The following table gives the degree of spin polarisation near the Fermi level and volume per atom of 10 crystals of space group R-3m. The values are results of PBEsol calculations carried out in VASP 6.6.1. The mean atomic mass is not a calculated result. It follows directly from the chemical formula.

| crystal | mean atomic mass (u) | degree of spin polarisation (%) | volume per atom (Å³) |
|---|---|---|---|
| TiVO4 | 27 | 100 | 8.9 |
| ZnCoO2 | 39 | 99 | 9.4 |
| Mn2GaCo4Si | 55 | 95 | 10.9 |
| Co5Cu3 | 61 | 73 | 10.7 |
| TiAl3Co3W | 61 | 28 | 12.9 |
| Fe3Ni4Pt | 75 | 66 | 11.4 |
| MnMo | 75 | 3 | 13.2 |
| CoAg | 83 | 74 | 13.7 |
| InCo | 87 | 58 | 15.5 |
| CoRu3 | 91 | 12 | 12.7 |

Of the crystals in the table, InCo has the largest volume per atom, at 15.5 Å³, and TiVO4 the smallest, at 8.9 Å³. Sorting the table by volume per atom shows the mean atomic mass increasing for the most part. TiAl3Co3W and Fe3Ni4Pt do not fit the pattern. With 12.9 Å³, TiAl3Co3W has a larger volume per atom than Fe3Ni4Pt with 11.4 Å³, yet the mean atomic mass of TiAl3Co3W (61 u) is lower than that of Fe3Ni4Pt (75 u). A further exception is MnMo: its volume per atom of 13.2 Å³ is larger than the 12.7 Å³ of CoRu3, yet its mean atomic mass of 75 u is lower than the 91 u of CoRu3.